**Films with (001) faces: surface energy and mean nearest-neighbour distance**

The following table holds calculated surface energy and mean nearest-neighbour distance for 10 films with (001) faces. UPET was used with PET-OMat-S for all of them.

| crystal | crystal structure | film | surface energy (J/m²) | mean nearest-neighbour distance (Å) |
|---|---|---|---|---|
| LaSb(001) | rock salt | 16.4 Å | 0.481 | 3.233 |
| Sn(001) | I4_1/amd | 4.0 Å | 0.435 | 2.976 |
| Li2AgSn2(001) | I4_1/amd | 19.8 Å | 0.879 | 2.780 |
| LaMnSi2(001) | Cmcm | 6.0 Å | 1.277 | 2.562 |
| MnSe2(001) | Pa-3 | 8.7 Å | 0.557 | 2.397 |
| CoGe(001) | P2_13 | 9.2 Å | 1.258 | 2.367 |
| SnC(001) | rock salt | 7.1 Å | 0.669 | 2.323 |
| NiSi(001) | Pnma | 5.5 Å | 1.791 | 2.262 |
| TiO2(001) | I4_1/amd | 4.8 Å | 1.047 | 1.937 |
| VO2(001) | rutile | 7.0 Å | 1.514 | 1.853 |

- The mean nearest-neighbour distance ranges from 1.853 Å for VO2(001) to 3.233 Å for LaSb(001).
- The mean nearest-neighbour distance and the surface energy tend to move in opposite directions. There may be exceptions.
- Compare LaMnSi2(001) with SnC(001). LaMnSi2(001) has a mean nearest-neighbour distance of 2.562 Å, SnC(001) one of 2.323 Å. Still, LaMnSi2(001) has a higher surface energy, with 1.277 J/m² against 0.669 J/m².
- Li2AgSn2(001) and MnSe2(001) are another exception. Li2AgSn2(001) has the larger mean nearest-neighbour distance, with 2.780 Å against 2.397 Å. Yet its surface energy of 0.879 J/m² is higher than that of MnSe2(001), which is 0.557 J/m².
- Compare CoGe(001) with SnC(001). The mean nearest-neighbour distance is almost equal, 2.367 Å against 2.323 Å. The surface energy is not, 1.258 J/m² against 0.669 J/m².